## Electron affinity, ionisation energy and minimum direct gap for a set of films with (001) faces that contain oxygen

All the values in the table below come from calculations, not measurements: r2SCAN+rVV10 in VASP was used to work out the electron affinity, ionisation energy and minimum direct gap of 13 films with (001) faces that contain oxygen. Note for beginners: the structures were not relaxed with the same method. That step was done beforehand with r2SCAN.

```
crystal        crystal structure    film  electron affinity (eV)  ionisation energy (eV)  minimum direct gap (eV)
SiO2(001)                 rutile  12.1 Å                    3.68                    6.97                      3.3
TiO2(001)                 rutile   7.4 Å                    4.09                    5.98                      2.0
TiGeO4(001)               P2_1/c   9.8 Å                    4.73                    7.13                      2.4
NaReO4(001)               I4_1/a  11.5 Å                    4.60                    8.41                      3.8
MoO2(001)                  Fd-3m   8.1 Å                    4.16                    4.41                      0.3
CaMoO4(001)               I4_1/a   8.5 Å                    4.00                    7.76                      3.8
MgHf2O5(001)                Cmcm   5.2 Å                    1.93                    5.70                      4.2
CsReO4(001)             I4_1/amd  14.7 Å                    3.19                    7.69                      4.5
HfSnO4(001)               P2_1/c  10.7 Å                    4.00                    6.99                      3.0
MgSiO3(001)                 C2/c   9.8 Å                    2.74                    6.47                      3.9
ScNbO4(001)                 P2/c  10.1 Å                    3.57                    7.03                      3.5
HfMoN2O2(001)               C2/m  13.0 Å                    5.85                    7.32                      1.6
SnO2(001)                  Fd-3m   8.9 Å                    4.95                    6.54                      1.6
```

Broadly speaking, where the minimum direct gap is larger, the electron affinity is smaller. Compared with HfSnO4(001), NaReO4(001) has the larger minimum direct gap (3.8 eV against 3.0 eV), yet its electron affinity of 4.60 eV is larger than the 4.00 eV of HfSnO4(001).

The largest minimum direct gap in this table is that of CsReO4(001), 4.5 eV, while the smallest is that of MoO2(001), 0.3 eV. Splitting the table in two is useful here: the 3 crystals that contain molybdenum average 1.9 eV in minimum direct gap, and the others average 3.2 eV.